Calculated with PBEsol in VASP, the effective electron mass and net spin moment per atom of 6 crystals that contain fluorine are collected in the table below.

| crystal | structure | electron mass (mₑ) | net moment per atom (μB) |
|---|---|---|---|
| MnInF3 | R3m | 0.4 | 1.000 |
| Na2CrNiF7 | Imma | 2.4 | 0.455 |
| Cs2MnH5F | I4mm | 3.0 | 0.333 |
| Cs2MnF4 | I4/mmm | 0.4 | 0.000 |
| Rb2KCrF6 | Fm-3m | 2.6 | 0.300 |
| NaMnF3 | cubic perovskite | 0.5 | 0.000 |

The net spin moment per atom gives no clear indication of the effective electron mass here.